The table below gives the mean nearest-neighbour distance and work function of 11 sheets that contain sulfur, all calculated with PBEsol in Quantum ESPRESSO 7.5.

```
crystal	mean nearest-neighbour distance (Å)	work function (eV)
NiSBr	2.27	5.360
VMoS4	2.34	5.988
TiNbMoS6	2.40	6.073
NbMoS4	2.41	6.050
TiMoSe2S2	2.44	5.177
ZrTi3Se4S4	2.46	5.449
GeSeS	2.46	5.702
TaSnSeS3	2.48	5.349
TiTaTe2S2	2.54	4.691
TaMoTe2S2	2.54	4.491
Zr4Te3SeS4	2.63	5.106
```

The work function ranges from 4.491 eV for TaMoTe2S2 up to 6.073 eV for TiNbMoS6. On the whole, crystals with a larger work function have a smaller mean nearest-neighbour distance, though not without exceptions. Take NbMoS4 and NiSBr, which do not fit: the work function of NbMoS4 is larger (6.050 eV, against 5.360 eV for NiSBr), whilst its mean nearest-neighbour distance is larger (2.41 Å, against 2.27 Å).